This table holds calculated density of states near the Fermi level and work function for 10 single layers that contain sulfur. The method was PBEsol, and the program GPAW 26.7.0. The crystal structures had been relaxed beforehand with a different method, PBE.

| crystal | DOS within 0.2 eV of the Fermi level (states/eV per atom) | work function (eV) |
|---|---|---|
| Cr2SeS2 | 0.7 | 5.18 |
| Fe2SeS2 | 1.2 | 5.14 |
| VSn2S6 | 0.4 | 6.07 |
| ZrVS4 | 0.6 | 5.89 |
| ZrTiVS6 | 0.5 | 5.92 |
| TiReS4 | 0.3 | 5.87 |
| HfVS4 | 0.5 | 5.90 |
| ZrTiWS6 | 0.6 | 5.55 |
| Ti2SeS2 | 0.8 | 4.69 |
| TiVS4 | 0.6 | 5.73 |

The work function ranges from 4.69 eV for Ti2SeS2 to 6.07 eV for VSn2S6. The data indicate that a smaller work function is usually found alongside a higher density of states near the Fermi level. Against the tendency, ZrTiVS6 shows a higher density of states near the Fermi level than TiReS4 (0.5 states/eV per atom against 0.3 states/eV per atom) together with a larger work function (5.92 eV against 5.87 eV). Of the crystals listed, 3 contain selenium. Their mean work function is 5.00 eV, while that of the others is 5.85 eV.